Here we have 7 point defects in crystals that contain titanium, and the table gives their distance to the site's neighbours, change in volume per atom and density of states near the Fermi level as we calculate them with HSE03 in the unnamed code.

| crystal | crystal structure | defect | mean distance to neighbours (Å) | change in volume (%) | DOS within 0.4 eV of the Fermi level (states/eV per atom) |
|---|---|---|---|---|---|
| Ti2In5 | P4/mbm | Hf-doped, cell of 28 atoms | 3.05 | 1.181 | 0.53 |
| TiN | rock salt | 12.5% Pd | 2.26 | 3.489 | 0.36 |
| Ti2AlC | P6_3/mmc | O-doped, cell of 32 atoms | 2.10 | −1.012 | 0.32 |
| Zr3Ti3SiGe2 | P-62m | Bi-doped, cell of 54 atoms | 2.90 | 1.088 | 0.49 |
| Ti3AlC | Pm-3m | Pb-doped, cell of 40 atoms | 3.00 | 0.781 | 0.53 |
| TiRu | CsCl type | 25% Mn | 2.64 | −1.061 | 0.35 |
| TiSi2 | Fddd | 6.25% Mg | 2.76 | 0.835 | 0.28 |

When the density of states near the Fermi level goes up, the distance to the site's neighbours mostly goes up with it. Take TiN with 12.5% Pd and TiSi2 with 6.25% Mg. The density of states near the Fermi level of TiN with 12.5% Pd is higher, 0.36 states/eV per atom against 0.28 states/eV per atom, but its distance to the site's neighbours, 2.26 Å, is smaller than that of TiSi2 with 6.25% Mg, 2.76 Å.